### Computed minimum optical phonon frequency, volume per atom and maximum zone-centre phonon frequency without LO shift for crystals that contain iridium

Using SevenNet and SevenNet-l3i5, we obtained the minimum optical phonon frequency, volume per atom and maximum zone-centre phonon frequency without LO shift of 14 crystals that contain iridium, listed in the table that follows.

| crystal | structure | min. optical phonon at Γ (cm⁻¹) | volume per atom (Å³) | max. phonon at Γ, no LO shift (cm⁻¹) |
|---|---|---|---|---|
| Li2GaIr | F-43m | 181 | 13.527 | 420.5 |
| NiCuIrRu | P4mm | 103 | 12.965 | 314.4 |
| Cu7Ir | P4/mmm | 95 | 12.317 | 241.0 |
| Ir2RuWO8 | Pmmm | 72 | 11.282 | 731.8 |
| Ni3IrSi4 | Pmc2_1 | 67 | 12.897 | 391.8 |
| PtIr2RuSi4 | Pm | 60 | 14.359 | 420.9 |
| CoNi2IrSi8 | P2/m | 59 | 13.712 | 368.7 |
| FeNiIr2 | P-6m2 | 51 | 12.568 | 400.7 |
| Pd2IrRuGe2 | P-6m2 | 38 | 14.757 | 242.5 |
| Cs4PtIrF12 | P-3m1 | 25 | 20.137 | 539.6 |
| Ti6PdIr | P-6m2 | 12 | 16.318 | 211.8 |
| AgIr | Cmmm | −31 | 16.345 | 169.5 |
| KCeIrO4 | I4mm | −89 | 14.014 | 590.0 |
| Ir3Si | Cu3Au type | −109 | 14.017 | 172.2 |

Cs4PtIrF12 has the largest volume per atom in the table, at 20.137 Å³, and Ir2RuWO8 has the smallest volume per atom, at 11.282 Å³. Crystals with a larger volume per atom tend to have a lower minimum optical phonon frequency, though not necessarily without exceptions. Compare Cs4PtIrF12 and Ir3Si. Cs4PtIrF12 has the larger volume per atom, 20.137 Å³ against 14.017 Å³, yet the minimum optical phonon frequency of Cs4PtIrF12, at 25 cm⁻¹, is higher than the −109 cm⁻¹ of Ir3Si. The tendency also fails for Li2GaIr compared with Ir2RuWO8. The volume per atom of Li2GaIr is larger (13.527 Å³ against 11.282 Å³), and yet its minimum optical phonon frequency is higher than that of Ir2RuWO8 (181 cm⁻¹ against 72 cm⁻¹). A negative number among the phonon frequencies in the table marks an imaginary frequency, and thus a structure that is not stable in this form.